This entry gives net spin moment per atom and volume per atom for 9 crystals of space group I4/mmm. The values come from PBEsol calculations in VASP.

```
crystal      net moment per atom (μB)  volume per atom (Å³)
Fe4Co                           2.288                 11.00
Fe4CoO5                         1.899                  9.50
Fe2CoPd                         1.802                 12.02
EuCo2As2                        1.637                 16.00
Co3Cu                           1.227                 10.63
Pr2CuO4                         0.499                 12.79
CeAl4                           0.123                 19.83
Zr2Ni3Pb2O8                     0.021                 13.77
BaMn2Sn2                        0.000                 24.40
```

There is a tendency here. Crystals with a larger net spin moment per atom usually have a smaller volume per atom. Fe2CoPd goes against this: its net spin moment per atom is larger than that of Co3Cu (1.802 μB against 1.227 μB), yet its volume per atom is larger (12.02 Å³ against 10.63 Å³). EuCo2As2 and Pr2CuO4 do not follow the trend either. The net spin moment per atom of EuCo2As2 (1.637 μB) is larger than that of Pr2CuO4 (0.499 μB), but the volume per atom of EuCo2As2 (16.00 Å³) is larger than the volume per atom of Pr2CuO4 (12.79 Å³). Split the table by whether the crystals contain cobalt. The 5 that do have a mean volume per atom of 11.83 Å³. The others average 17.70 Å³.